Here we compare 17 cadmium vacancies in crystals that contain sulfur in terms of their defect formation energy and outward shift of the neighbours. The values were computed with r2SCAN, using VASP.

| crystal | crystal structure | defect | defect formation energy (eV) | mean outward shift of neighbours (Å) |
|---|---|---|---|---|
| CdHgSeS | R3m | Cd vacancy, cell of 27 atoms | 3.631 | -0.227 |
| MgCdS2 | P3m1 | Cd vacancy, cell of 35 atoms | 4.738 | -0.053 |
| Cd6SeS5 | Cm | Cd vacancy (site 3 of 6), cell of 35 atoms | 4.394 | -0.094 |
| Cd5Te4S | R3m | Cd vacancy (site 2 of 5), cell of 29 atoms | 3.182 | 0.112 |
| Cd8SeS7 | Cmmm | Cd vacancy (site 4 of 4), cell of 31 atoms | 3.195 | 0.115 |
| Be3Cd3SeS5 | P3m1 | Cd vacancy (site 2 of 3), cell of 35 atoms | 3.595 | -0.187 |
| Cd5SeS4 | R3m | Cd vacancy (site 4 of 5), cell of 29 atoms | 4.353 | -0.100 |
| BeCd3Se2S2 | P3m1 | Cd vacancy (next to 4 Se), cell of 31 atoms | 3.372 | -0.192 |
| Cd4Hg2Se3S3 | Cm | Cd vacancy (site 4 of 4), cell of 23 atoms | 3.888 | -0.163 |
| ZnCd3S4 | P-43m | Cd vacancy, cell of 31 atoms | 4.432 | -0.110 |
| Cd3HgSeS3 | P3m1 | Cd vacancy (next to 4 S), cell of 31 atoms | 4.249 | -0.052 |
| Cd2SeS | P3m1 | Cd vacancy (next to 1 S and 3 Se), cell of 35 atoms | 3.924 | -0.197 |
| MgCdSeS | P3m1 | Cd vacancy, cell of 35 atoms | 3.866 | -0.189 |
| Cd2HgS3 | P3m1 | Cd vacancy (site 2 of 2), cell of 23 atoms | 4.231 | -0.080 |
| Cd3TeSeS | P3m1 | Cd vacancy (next to 3 S and 1 Te), cell of 35 atoms | 3.490 | -0.036 |
| Cd5Se2S3 | R3m | Cd vacancy (site 1 of 5), cell of 29 atoms | 4.342 | -0.066 |
| Cd6Se5S | Cm | Cd vacancy (site 4 of 6), cell of 23 atoms | 3.956 | -0.069 |

In this set, no crystal exceeds the Cd vacancy in Cd8SeS7 in outward shift of the neighbours (0.115 Å), and none falls below the Cd vacancy in CdHgSeS (-0.227 Å). Knowing the defect formation energy of a crystal here tells us little about its outward shift of the neighbours, since the two do not appear to be related in any clear way.